Listed below are 12 crystals that contain carbon together with their longitudinal speed of sound, elastic constant C33 and mean nearest-neighbour distance, as calculated with MACE-MPA-0 using MACE. These calculations leave open whether every crystal listed can be made, and several exist only on paper.

| crystal | structure | longitudinal speed of sound (km/s) | C33 (GPa) | mean nearest-neighbour distance (Å) |
|---|---|---|---|---|
| CdHgC2O6 | R-3 | 4.27 | 73 | 1.514 |
| HfAlWC | R3m | 5.08 | 330 | 2.322 |
| HfSiC2 | P6_3mc | 5.16 | 304 | 1.989 |
| In3Ni9C | P4/mmm | 5.23 | 200 | 2.348 |
| Hf3AlC2 | P6_3/mmc | 5.60 | 316 | 2.384 |
| HfVWC2 | R3m | 5.69 | 412 | 2.139 |
| Ga4C3 | R-3m | 6.15 | 198 | 2.017 |
| HfNbCN | P3m1 | 6.68 | 479 | 2.248 |
| Ta3Nb3B4C2 | P-3m1 | 7.37 | 525 | 2.276 |
| NbCrCN | P3m1 | 7.49 | 440 | 2.078 |
| TiAlMoC | P6_3mc | 7.70 | 329 | 2.259 |
| Ti2VC3 | I4/mmm | 10.43 | 609 | 2.107 |

The highest elastic constant C33 in the table belongs to Ti2VC3 (609 GPa), the lowest to CdHgC2O6 (73 GPa). In general, a higher elastic constant C33 goes with a higher longitudinal speed of sound, although the trend is not strict. HfAlWC and Ga4C3 run against this tendency. HfAlWC has the higher elastic constant C33 of the two (330 GPa and 198 GPa), while its longitudinal speed of sound is lower (5.08 km/s and 6.15 km/s).